# The longitudinal speed of sound and heat capacity at 300 K of elemental crystals, as calculated

Here are 7 elemental crystals with their longitudinal speed of sound and heat capacity at 300 K, calculated with r2SCAN using VASP.

<table>
<tr><th>crystal</th><th>longitudinal speed of sound (km/s)</th><th>isobaric heat capacity at 300 K (J/(K·mol of atoms))</th></tr>
<tr><td>Cr (bcc)</td><td>7.75</td><td>22.41</td></tr>
<tr><td>Pb (fcc)</td><td>2.33</td><td>27.30</td></tr>
<tr><td>Te (P3_121)</td><td>2.32</td><td>25.14</td></tr>
<tr><td>Ge (P4_32_12)</td><td>4.89</td><td>23.41</td></tr>
<tr><td>Mn (fcc)</td><td>7.50</td><td>24.39</td></tr>
<tr><td>Si (Cmcm)</td><td>8.49</td><td>19.89</td></tr>
<tr><td>Ge (diamond)</td><td>5.28</td><td>23.13</td></tr>
</table>

Where the heat capacity at 300 K is higher, the longitudinal speed of sound tends to be lower. Pb doesn't follow this. Its heat capacity at 300 K is higher than that of Te (27.30 J/(K·mol of atoms) against 25.14 J/(K·mol of atoms)), yet its longitudinal speed of sound, 2.33 km/s, is higher than the 2.32 km/s of Te. Pb has the highest heat capacity at 300 K in the table, at 27.30 J/(K·mol of atoms), and Si the lowest, at 19.89 J/(K·mol of atoms).